# Computed values: mean nearest-neighbour distance and density of crystals of four elements

Below you will find 9 crystals of four elements. Their mean nearest-neighbour distance and density were calculated with SevenNet-0, and SevenNet 0.13.0 was the program used. Strictly speaking, the mean atomic mass is not a result of these calculations but a value that follows from the formula.

| crystal | structure | mean atomic mass (u) | mean nearest-neighbour distance (Å) | density (g/cm³) |
|---|---|---|---|---|
| Cu2SeSO8 | Amm2 | 31 | 1.6446 | 4.2 |
| SrHfTi2O6 | Imm2 | 46 | 2.0421 | 6.3 |
| LaLuAl2O6 | Imm2 | 46 | 1.9878 | 7.2 |
| Ba3CaNb2O9 | P-3m1 | 52 | 2.2060 | 5.6 |
| NbMoSiC | Pmn2_1 | 57 | 2.2981 | 7.1 |
| TiMnCo4Sn2 | P4/nmm | 72 | 2.6022 | 8.7 |
| GaIn3As2P2 | Fmm2 | 78 | 2.4997 | 4.9 |
| CrFeNiPt | Pmm2 | 90 | 2.4381 | 11.9 |
| RbBa4Sb3O | I4/mcm | 113 | 2.9088 | 4.9 |

The largest mean nearest-neighbour distance belongs to RbBa4Sb3O, at 2.9088 Å. At the other end sits Cu2SeSO8, whose mean nearest-neighbour distance of 1.6446 Å is the smallest in the table. One trend stands out: when the mean nearest-neighbour distance is larger, the mean atomic mass is in most cases higher too. Exceptions do occur, such as TiMnCo4Sn2 compared with CrFeNiPt. With 2.6022 Å against 2.4381 Å, TiMnCo4Sn2 has the larger mean nearest-neighbour distance, but its mean atomic mass (72 u) is lower than that of CrFeNiPt (90 u).